# Computed Fermi velocity and density of states near the Fermi level for crystals of three elements

For this numerical experiment the Fermi velocity and density of states near the Fermi level of 10 crystals of three elements were calculated with rSCAN, using GPAW, and the results are collected in the following table. All calculations start from crystal structures that had been relaxed beforehand with r2SCAN. No calculation was needed for the mean atomic mass, which is obtained directly from the chemical formula.

<table>
<tr><th>crystal</th><th>mean Fermi velocity (×10⁵ m/s)</th><th>mean atomic mass (u)</th><th>DOS within 0.2 eV of the Fermi level (states/eV per atom)</th></tr>
<tr><td>LiMg2Pd (Heusler)</td><td>8.9</td><td>40.5</td><td>0.376</td></tr>
<tr><td>ZrTiN2 (R-3m)</td><td>6.8</td><td>41.8</td><td>0.393</td></tr>
<tr><td>ZrVN2 (R-3m)</td><td>4.3</td><td>42.5</td><td>0.485</td></tr>
<tr><td>TiAlFe2 (Heusler)</td><td>2.1</td><td>46.6</td><td>0.766</td></tr>
<tr><td>ZrNbN2 (R-3m)</td><td>8.4</td><td>53.0</td><td>0.354</td></tr>
<tr><td>LiMg2Hg (Heusler)</td><td>11.6</td><td>64.0</td><td>0.241</td></tr>
<tr><td>LiMg2Tl (Heusler)</td><td>7.1</td><td>65.0</td><td>0.223</td></tr>
<tr><td>BaAlGe (P-6m2)</td><td>5.1</td><td>79.0</td><td>0.467</td></tr>
<tr><td>TaVRu2 (P4/mmm)</td><td>3.7</td><td>108.5</td><td>0.877</td></tr>
<tr><td>Hg2TeS (P4/mmm)</td><td>6.4</td><td>140.2</td><td>0.412</td></tr>
</table>

A general tendency emerges from the data, in that a lower density of states near the Fermi level is usually found in crystals with a higher Fermi velocity. One pair that departs from this trend is LiMg2Pd and LiMg2Tl. Although the Fermi velocity of LiMg2Pd is higher (8.9 ×10⁵ m/s compared with 7.1 ×10⁵ m/s), its density of states near the Fermi level of 0.376 states/eV per atom is higher than the 0.223 states/eV per atom found for LiMg2Tl. Within the table, TaVRu2 has the highest density of states near the Fermi level, at 0.877 states/eV per atom, while LiMg2Tl has the lowest, at 0.223 states/eV per atom. The mean density of states near the Fermi level amounts to 0.280 states/eV per atom among the 3 crystals that contain magnesium and to 0.536 states/eV per atom among the remaining ones.